Crystals that contain magnesium: calculated band gap and density

The table below lists the band gap and density of 12 crystals that contain magnesium, all calculated with r2SCAN in GPAW.

```
crystal                band gap (eV)  density (g/cm³)
CaMg2CdS4 (Cm)                   3.0             2.69
Mg2Zn4Se3S3 (P3m1)               2.3             4.03
Mg3P2 (P-3m1)                    1.7             2.30
MgZnCo2F10 (C2)                  1.3             3.92
MgCdGe2As4 (I-4)                 0.7             4.85
MgCuSb (half-Heusler)            0.0             5.88
Mg2Cu2SnSb (Pmn2_1)              0.0             5.87
MgPd3 (Cu3Au type)               0.0             9.33
Mg2AlGaAu4 (P-3m1)               0.0            10.69
Y2MgC2 (P-6m2)                   0.0             4.09
MgCuPI (Pmm2)                    0.0             3.93
MgAgP (P4/nmm)                   0.0             5.10
```

- Crystals with a higher density mostly had a smaller band gap.
- Comparing MgCdGe2As4 with MgCuPI went against the tendency: the density of MgCdGe2As4 was higher (4.85 g/cm³ against 3.93 g/cm³), yet its band gap was larger (0.7 eV against 0.0 eV).
- With a density of 3.92 g/cm³ for MgZnCo2F10 and 3.93 g/cm³ for MgCuPI, the two crystals were close in density, yet their band gap came out clearly apart, at 1.3 eV and 0.0 eV.
- The highest density in the table was found for Mg2AlGaAu4 (10.69 g/cm³), the lowest density for Mg3P2 (2.30 g/cm³).